### Crystals that contain zirconium: effective hole mass and band gap

Listed below are 7 crystals that contain zirconium with their effective hole mass and band gap, as obtained from LDA (VWN) calculations in FLEUR. Relaxed structures from PBE+D3(BJ) served as input for the calculations reported here. No calculation is required for the mean atomic mass, which is fixed by the formula.

```
crystal           hole mass (mₑ)  band gap (eV)  mean atomic mass (u)
ZrIN (Pmmn)                0.361           1.13                    77
ZrSnSe2S2 (P3m1)           0.294           0.33                    72
ZrPtS4 (P2/m)              0.505           0.48                    69
ZrSeS (P3m1)               0.341           0.31                    67
ZrHfS4 (P-3m1)             0.597           0.57                    66
ZrBrN (Pmmn)               0.681           1.72                    62
ZrNCl (R-3m)               0.893           1.70                    47
```

At the upper end of the range of band gap lies ZrBrN with 1.72 eV. At the lower end lies ZrSeS with 0.31 eV. Crystals with a larger effective hole mass tend to have a larger band gap as well. Against this tendency, the band gap of ZrPtS4 (0.48 eV) is smaller than that of ZrIN (1.13 eV), even though the effective hole mass of ZrPtS4 (0.505 mₑ) is larger than that of ZrIN (0.361 mₑ). Of the crystals listed, 4 contain sulfur. Their mean band gap is 0.42 eV, against 1.52 eV for the remaining entries.

Band gaps calculated with LDA (VWN) are usually smaller than measured ones.